This memo reports ionisation energy, minimum direct gap and electron affinity for 9 films that contain phosphorus. All values come from PBE calculations in GPAW with local orbitals. We relax all structures with PBEsol before these calculations.

```
crystal           crystal structure                   film  ionisation energy (eV)  minimum direct gap (eV)  electron affinity (eV)
Al3Ga2As2P3(010)                 Cm                  5.9 Å                   5.335                     0.62                     5.0
CdGeAsP(11-20)                  R3m                  8.2 Å                   4.990                     0.63                     4.5
Al4GaP5(100)                    I-4                  4.3 Å                   5.579                     0.72                     4.9
Ga2SbP(10-10)                     –  8 Å, P at the surface                   5.223                     0.75                     4.5
Al2GaInP4(010)                   Cm                  9.8 Å                   5.413                     1.32                     4.4
Al2GaAsP2(010)                 Imm2                 17.6 Å                   5.217                     1.63                     4.2
In2SbP(11-20)                  P3m1                  4.4 Å                   5.075                     1.65                     3.4
Ga2AsP(11-20)                   R3m                  3.9 Å                   5.277                     2.05                     3.5
Al2GaP3(11-20)                 P3m1                  3.9 Å                   5.763                     2.31                     3.6
```

Al2GaP3(11-20) tops the table in minimum direct gap with 2.31 eV. Al3Ga2As2P3(010) sits at the bottom with 0.62 eV. Crystals with a larger electron affinity mostly have a smaller minimum direct gap. Compare Al2GaP3(11-20) and In2SbP(11-20). The electron affinity of Al2GaP3(11-20) is larger, 3.6 eV against 3.4 eV, yet its minimum direct gap of 2.31 eV is larger than the 1.65 eV of In2SbP(11-20).